## Computed band gap, volume per atom and density: crystals that contain zinc

Using Quantum ESPRESSO 7.5 with LDA, we computed band gap, volume per atom and density for 10 crystals that contain zinc. The values follow. The mean atomic mass is not a calculated result but follows from the formula.

```json
[
  {"crystal": "Li2Zn2AsP", "structure": "P-4m2", "band gap (eV)": 0.76, "volume per atom (Å³)": 15.43, "mean atomic mass (u)": 42, "density (g/cm³)": 4.5},
  {"crystal": "BaSrZnMoO6", "structure": "F-43m", "band gap (eV)": 2.10, "volume per atom (Å³)": 12.38, "mean atomic mass (u)": 48, "density (g/cm³)": 6.5},
  {"crystal": "Mn3ZnN", "structure": "Pm-3m", "band gap (eV)": 0.00, "volume per atom (Å³)": 10.04, "mean atomic mass (u)": 49, "density (g/cm³)": 8.1},
  {"crystal": "Zn3CdS4", "structure": "P-43m", "band gap (eV)": 1.72, "volume per atom (Å³)": 19.79, "mean atomic mass (u)": 55, "density (g/cm³)": 4.6},
  {"crystal": "ZnIn4CdO8", "structure": "F-43m", "band gap (eV)": 1.22, "volume per atom (Å³)": 12.83, "mean atomic mass (u)": 55, "density (g/cm³)": 7.1},
  {"crystal": "ZnNi", "structure": "P4/mmm", "band gap (eV)": 0.00, "volume per atom (Å³)": 11.08, "mean atomic mass (u)": 62, "density (g/cm³)": 9.3},
  {"crystal": "ZnSe", "structure": "P4/nmm", "band gap (eV)": 1.48, "volume per atom (Å³)": 20.52, "mean atomic mass (u)": 72, "density (g/cm³)": 5.8},
  {"crystal": "BaZn2AsP", "structure": "P3m1", "band gap (eV)": 0.31, "volume per atom (Å³)": 21.67, "mean atomic mass (u)": 75, "density (g/cm³)": 5.7},
  {"crystal": "Cs2ZnS2", "structure": "Ibam", "band gap (eV)": 2.68, "volume per atom (Å³)": 29.23, "mean atomic mass (u)": 79, "density (g/cm³)": 4.5},
  {"crystal": "LaZn", "structure": "CsCl type", "band gap (eV)": 0.00, "volume per atom (Å³)": 24.12, "mean atomic mass (u)": 102, "density (g/cm³)": 7.0}
]
```

With 29.23 Å³, Cs2ZnS2 tops the table in volume per atom. At the bottom is Mn3ZnN, with 10.04 Å³. A higher mean atomic mass mostly goes with a larger volume per atom. This does not hold for ZnNi and Li2Zn2AsP. Although ZnNi has the higher mean atomic mass (62 u against 42 u), its volume per atom of 11.08 Å³ is smaller than the 15.43 Å³ of Li2Zn2AsP. As is usual for LDA, the band gaps here are likely smaller than measured values.